For 11 crystals that contain indium I ran BEEF-vdW calculations in VASP 6.6.1 to get the density and mean nearest-neighbour distance. The values are in the table. I took the mean atomic mass from the formula, not from the calculations.

```
crystal    structure  density (g/cm³)  mean atomic mass (u)  mean nearest-neighbour distance (Å)
VInO4           P2/c              5.5                 38.29                                 1.85
Ga3InP4        Pm-3m              5.0                 55.99                                 2.64
GaInP2        P4/mmm              5.2                 61.62                                 2.70
InCuSeS         Pmm2              5.0                 72.35                                 2.44
InTlAg2S4        I-4              5.2                 82.90                                 2.55
In2AsP        P4/mmm              6.0                 83.88                                 2.85
In3As2N       Cmc2_1              5.7                 84.72                                 2.38
Al3InSb4        Amm2              4.4                 85.35                                 2.73
InAs        wurtzite              5.2                 94.87                                 2.70
In5Sb2As3       Imm2              5.2                104.24                                 2.73
In2SbAs        P-6m2              6.4                106.58                                 2.97
```

Of all rows, In2SbAs shows the largest mean nearest-neighbour distance, at 2.97 Å. The smallest mean nearest-neighbour distance belongs to VInO4, at 1.85 Å. The mean nearest-neighbour distance and the mean atomic mass tend to rise together in this table, although a few rows break the pattern. Compare GaInP2 and In3As2N. The mean nearest-neighbour distance of GaInP2 is larger (2.70 Å against 2.38 Å), and still its mean atomic mass is lower (61.62 u against 84.72 u). The mean nearest-neighbour distance hardly separates GaInP2 from In5Sb2As3 (2.70 Å against 2.73 Å), while the mean atomic mass does: 61.62 u against 104.24 u.